### Formation energy, effective hole mass and effective electron mass in a set of crystals of three elements

This table covers formation energy, effective hole mass and effective electron mass for 7 crystals of three elements. The numbers come from calculations. They were run in SIESTA with RPBE.

| crystal | formation energy (eV/atom) | hole mass (mₑ) | electron mass (mₑ) |
|---|---|---|---|
| ScGaO3 (R3m) | -2.3659 | 0.63 | 0.3 |
| Hf2Sn3O10 (R-3m) | -1.9826 | 1.61 | 0.3 |
| SiGeO4 (C222_1) | -1.8906 | 2.75 | 0.6 |
| AlGa5N6 (Cm) | -0.6070 | 0.44 | 0.2 |
| B2PN (P-4m2) | -0.3199 | 0.29 | 0.3 |
| B2PN (P3m1) | -0.2858 | 0.34 | 0.4 |
| Al6InSb7 (R3m) | -0.1925 | 0.18 | 0.1 |

Among these crystals, Al6InSb7 has the highest formation energy. ScGaO3 has the lowest one. The effective hole mass tends to go against the formation energy. Crystals whose formation energy is higher mostly have an effective hole mass that is smaller. SiGeO4 and ScGaO3 break this trend. SiGeO4 has the higher formation energy of the two, -1.8906 eV/atom against -2.3659 eV/atom. Yet its effective hole mass is larger: 2.75 mₑ against 0.63 mₑ. Group the crystals by whether they contain oxygen. The 3 that do average -2.0797 eV/atom in formation energy. The others average -0.3513 eV/atom.